# Table of band gap, surface energy, electron affinity and ionisation energy for films that contain phosphorus

This section records the band gap, surface energy, electron affinity and ionisation energy calculated for 8 films that contain phosphorus. All values came from r2SCAN+D3(BJ)-ATM calculations carried out in the unnamed plane-wave code.

| crystal | crystal structure | film | band gap (eV) | surface energy (J/m²) | electron affinity (eV) | ionisation energy (eV) |
|---|---|---|---|---|---|---|
| BP(11-20) | R-3m | 6.4 Å | 0.6 | 2.25 | 4.784 | 5.377 |
| BaNaP(10-10) | P-62m | 13.6 Å | 0.9 | 0.74 | 1.492 | 2.387 |
| Sr2ZnAsP(110) | Cmc2_1 | 12.2 Å | 1.0 | 1.07 | 1.685 | 2.708 |
| AlGa3As2P2(010) | Cm | 9.8 Å | 1.2 | 0.97 | 4.299 | 5.456 |
| CsCd4P3(11-20) | R-3m | 4.3 Å | 1.4 | 0.50 | 1.952 | 3.336 |
| Al6As5P(10-10) | P31m | 6.0 Å | 1.4 | 0.96 | 4.366 | 5.780 |
| In4AsP3(11-20) | P3m1 | 10.5 Å | 1.5 | 0.71 | 3.889 | 5.430 |
| GaIn4P5(11-20) | R3m | 4.1 Å | 2.1 | 0.68 | 3.565 | 5.655 |

The table showed a tendency for the surface energy to be lower in crystals where the band gap was larger. Compared with BaNaP(10-10), AlGa3As2P2(010) had a larger band gap, 1.2 eV against 0.9 eV, and yet a higher surface energy, 0.97 J/m² against 0.74 J/m², contrary to the tendency. The largest band gap in the table was that of GaIn4P5(11-20) (2.1 eV), and the smallest was that of BP(11-20) (0.6 eV).